Calculated lattice parameters c of crystals of space group R3c that contain oxygen

Listed here are 10 crystals of space group R3c that contain oxygen together with their lattice parameters c, which were computed with PET-OMat-S+D3(BJ) using UPET. The mean atomic mass needs no calculation of the crystal and is obtained from the formula alone.

```
crystal  mean atomic mass (u)    c (Å)
BiFeO3                     63  13.8904
AgNbO3                     50  14.0263
LiTaO3                     47  13.8530
GaInO3                     47  13.8978
ZnGeO3                     37  13.1451
NaNbO3                     33  13.8878
ScGaO3                     33  13.8160
LiNbO3                     30  14.0273
TiVO3                      29  14.0372
AlGaO3                     29  13.2346
```

The lattice parameter c is largest for TiVO3, at 14.0372 Å, and smallest for ZnGeO3, at 13.1451 Å. No evident connection between the mean atomic mass and the lattice parameter c emerges from these data. Averaged over the 3 entries that contain niobium, the lattice parameter c is 13.9805 Å, compared with 13.6963 Å for the rest.